Volume per atom and density of crystals of space group R3m

Below you'll find 9 crystals of space group R3m with their volume per atom and density. These are calculated values. The method was PBEsol, run in VASP. The mean atomic mass is simply taken from the composition.

| crystal | volume per atom (Å³) | mean atomic mass (u) | density (g/cm³) |
|---|---|---|---|
| InSb3 | 26.4 | 120.0 | 7.5 |
| GeSb2Te4 | 29.9 | 118.1 | 6.6 |
| InSe | 29.2 | 96.9 | 5.5 |
| Ga8Sb5As3 | 26.3 | 87.0 | 5.5 |
| Al3Ga5As8 | 22.8 | 64.3 | 4.7 |
| GaAlAs2 | 22.8 | 61.6 | 4.5 |
| MoS2 | 17.8 | 53.4 | 5.0 |
| Ga2PN | 15.7 | 46.1 | 4.9 |
| C3N4 | 9.2 | 13.2 | 2.4 |

Crystals with a higher mean atomic mass mostly have a larger volume per atom as well. It is a tendency, not a strict rule. InSb3 is one case that doesn't fit. Its mean atomic mass of 120.0 u is higher than the 118.1 u of GeSb2Te4. Its volume per atom of 26.4 Å³ is smaller than the 29.9 Å³ of GeSb2Te4.